**Results for crystals of space group Cm: volume per atom and density**

The table below lists the volume per atom and density of 13 crystals of space group Cm, as calculated with PET-OMat-S+D3(BJ) in UPET. No calculation is needed for the mean atomic mass, since it follows from the formula alone.

<table>
<tr><th>crystal</th><th>volume per atom (Å³)</th><th>mean atomic mass (u)</th><th>density (g/cm³)</th></tr>
<tr><td>GaInO3</td><td>12.368</td><td>47</td><td>6.244</td></tr>
<tr><td>AlGaInN3</td><td>12.400</td><td>42</td><td>5.659</td></tr>
<tr><td>ZrSn3O8</td><td>14.537</td><td>48</td><td>5.477</td></tr>
<tr><td>W4SeS7</td><td>17.926</td><td>87</td><td>8.018</td></tr>
<tr><td>Mo2SeS3</td><td>18.032</td><td>61</td><td>5.633</td></tr>
<tr><td>W3SeS5</td><td>18.056</td><td>88</td><td>8.081</td></tr>
<tr><td>WMo2Se2S4</td><td>18.265</td><td>74</td><td>6.686</td></tr>
<tr><td>TaNbSb2</td><td>20.783</td><td>129</td><td>10.335</td></tr>
<tr><td>YBi2SbS6</td><td>24.928</td><td>82</td><td>5.469</td></tr>
<tr><td>BiSbSe2S</td><td>26.619</td><td>104</td><td>6.497</td></tr>
<tr><td>ZnCd2Hg3Te3S3</td><td>29.069</td><td>114</td><td>6.526</td></tr>
<tr><td>Sb4Te5Se</td><td>30.857</td><td>120</td><td>6.479</td></tr>
<tr><td>Bi2Sb4Te8Se</td><td>32.023</td><td>134</td><td>6.931</td></tr>
</table>

Among all entries, Bi2Sb4Te8Se shows the largest volume per atom and GaInO3 the smallest volume per atom, with values of 32.023 Å³ and 12.368 Å³ respectively. For most pairs of crystals in the table, the one whose mean atomic mass is higher also has the larger volume per atom. The comparison between W4SeS7 and WMo2Se2S4 departs from this pattern, since W4SeS7 has the higher mean atomic mass, 87 u against 74 u, while its volume per atom is smaller, 17.926 Å³ against 18.265 Å³. A mean volume per atom of 30.650 Å³ is found for the 3 crystals that contain tellurium, and one of 18.391 Å³ for the remaining crystals.